This entry collects calculated values of the electron affinity, ionisation energy and band gap for 16 films with (100) faces. All calculations were carried out in CP2K at the PBE level. All structures used here were previously relaxed with PBEsol.

```
crystal            crystal structure    film  electron affinity (eV)  ionisation energy (eV)  band gap (eV)
Mg5ZnO6(100)                    C2/m  12.7 Å                     1.9                    5.26           3.33
BaZnAsF(100)                  P4/nmm   8.4 Å                     2.6                    3.62           1.06
RbTlO(100)                    P4/nmm  10.2 Å                     2.7                    3.35           0.64
Zn2CdTe3(100)                  I-4m2   6.6 Å                     3.6                    5.11           1.51
TaAlO4(100)                     C2/m  11.6 Å                     3.7                    7.68           3.99
Al3In2AsP4(100)                 Imm2   4.0 Å                     3.8                    5.93           2.10
Si2Ge2SnC(100)                  Imm2   3.6 Å                     3.9                    4.75           0.80
Cd2Hg3Te3Se2(100)               Imm2   6.8 Å                     3.9                    4.95           1.00
Ga5SbAs2P2(100)                I-4m2   8.0 Å                     4.0                    4.62           0.61
Ga2In3Sb5(100)                    C2  20.1 Å                     4.1                    4.62           0.57
Al4GaAs5(100)                    I-4  13.5 Å                     4.3                    4.93           0.58
TaBO4(100)                  I4_1/amd   9.3 Å                     4.4                    7.42           3.04
Al2In2S5O(100)                    C2   9.1 Å                     4.7                    5.66           0.98
Si2GeC(100)                   Pmn2_1   8.1 Å                     4.7                    4.97           0.26
TiO2(100)                     rutile   6.9 Å                     5.7                    7.77           2.09
BiVO4(100)                    P4/nbm   8.4 Å                     5.7                    7.03           1.29
```

A tendency can be seen for the ionisation energy to be higher in those crystals whose band gap is larger. One departure from this pattern concerns BaZnAsF(100) and Si2GeC(100). The band gap of BaZnAsF(100) is larger (1.06 eV against 0.26 eV), while its ionisation energy is lower (3.62 eV against 4.97 eV). At the upper end of the band gap values stands TaAlO4(100), with 3.99 eV. At the lower end stands Si2GeC(100), with 0.26 eV.